### Volume per atom and density for a set of crystals that contain aluminium

We calculated the volume per atom and density of 15 crystals that contain aluminium with r2SCAN in VASP and give the results in the table. The mean atomic mass is not a calculated result. It follows directly from the formula.

```
crystal     structure  mean atomic mass (u)  volume per atom (Å³)  density (g/cm³)
AlNi3           Fm-3m                  50.8                  11.2              7.5
AlN          wurtzite                  20.5                  10.4              3.3
AlSn          WC type                  72.8                  24.7              4.9
LaAl3N4            Pm                  34.5                  12.8              4.5
TiAl3              P1                  32.2                  15.5              3.5
Al4Sb3N            Pm                  60.9                  23.4              4.3
AlN         rock salt                  20.5                   8.2              4.1
ScAl             Cmcm                  36.0                  20.2              3.0
AlRu        rock salt                  64.0                  15.1              7.1
AlN                P1                  20.5                  10.4              3.3
AlNi2          P6/mmm                  48.1                  11.6              6.9
AlNi      zinc blende                  42.8                  18.8              3.8
Al3GaSb4        I-42m                  79.7                  29.3              4.5
AlSe2          P6/mmm                  61.6                  21.5              4.8
AlP          P6_3/mmc                  29.0                  19.6              2.5
```

In most cases a crystal whose mean atomic mass is higher than another's also has a volume per atom that is larger. Compare AlNi3 and AlP: the mean atomic mass is 50.8 u for AlNi3 and 29.0 u for AlP, while the volume per atom is 11.2 Å³ and 19.6 Å³. So here the higher mean atomic mass goes with the smaller volume per atom. The 5 crystals that contain nitrogen have a mean volume per atom of 13.0 Å³, the others one of 18.8 Å³.